We calculated the density and volume per atom for 19 crystals that contain zinc using rev-vdW-DF2 in Quantum ESPRESSO 7.5, and the results are gathered in the table. No calculation is behind the mean atomic mass. It is fixed by the composition given in the formula.

\begin{tabular}{lrrr}
\hline
crystal & density (g/cm³) & mean atomic mass (u) & volume per atom (Å³) \\
\hline
KZnF3 (cubic perovskite) & 3.952 & 32.3 & 13.57 \\
ZnGeCl6 (C2) & 3.136 & 43.8 & 23.22 \\
ZnSn2F6 (Immm) & 5.098 & 46.3 & 15.08 \\
ZnS (P6\_222) & 4.541 & 48.7 & 17.82 \\
ZnGeS2 (P4mm) & 4.013 & 50.5 & 20.91 \\
Zn4P3 (R-3m) & 5.088 & 50.6 & 16.53 \\
TiZnPbO4 (I4mm) & 6.817 & 54.9 & 13.38 \\
ZnGeSeS (Amm2) & 5.104 & 62.3 & 20.26 \\
Zn3Bi2S2Cl8 (C2/m) & 4.443 & 64.1 & 23.97 \\
ZnCdSeS (Amm2) & 5.756 & 72.2 & 20.83 \\
ZnSnSeS (R3m) & 4.698 & 73.8 & 26.08 \\
ZnPbNCl (P3m1) & 5.879 & 80.5 & 22.74 \\
ZnPbS2 (P4mm) & 6.185 & 84.2 & 22.60 \\
CaZnGeSb2 (P-6m2) & 4.911 & 84.3 & 28.51 \\
ZnPb2O3 (P4mm) & 8.094 & 88.0 & 18.05 \\
ZnPb2O3 (P4/nmm) & 7.795 & 88.0 & 18.74 \\
ZnTe (R-3m) & 5.767 & 96.5 & 27.78 \\
ZnSnTe2 (R3m) & 5.500 & 109.8 & 33.16 \\
ZnPbBiBr (P-6m2) & 7.874 & 140.4 & 29.60 \\
\hline
\end{tabular}

The density spans a range from 3.136 g/cm³ for ZnGeCl6 up to 8.094 g/cm³ for ZnPb2O3 (P4mm), which mark the lowest and highest values in the set. By and large, the density and the mean atomic mass rise together here: where the density is higher, the mean atomic mass is usually higher too. Compare TiZnPbO4 with CaZnGeSb2. The density is 6.817 g/cm³ for TiZnPbO4 and 4.911 g/cm³ for CaZnGeSb2, so TiZnPbO4 has the higher density. Even so, its mean atomic mass is lower: 54.9 u against 84.3 u. Why is CaZnGeSb2 less dense than TiZnPbO4 despite its heavier atoms? Its atoms occupy more space, 28.51 Å³ compared with 13.38 Å³, and density is just mean atomic mass over volume per atom. Likewise, ZnSn2F6 has a higher density than Zn3Bi2S2Cl8 (5.098 g/cm³ and 4.443 g/cm³), while its mean atomic mass of 46.3 u is lower than the 64.1 u found for Zn3Bi2S2Cl8. Zn3Bi2S2Cl8 is the less dense of the two even though its atoms are heavier than those of ZnSn2F6. The reason is that they take up more room, 23.97 Å³ per atom against 15.08 Å³, and density is mean atomic mass divided by volume per atom. A mean density of 7.569 g/cm³ is found for the 3 crystals that contain oxygen, against 5.122 g/cm³ for the remaining ones. ZnPb2O3 (P4/nmm) and ZnPbBiBr have nearly the same density (7.795 g/cm³ and 7.874 g/cm³), but their mean atomic masses differ clearly: 88.0 u against 140.4 u.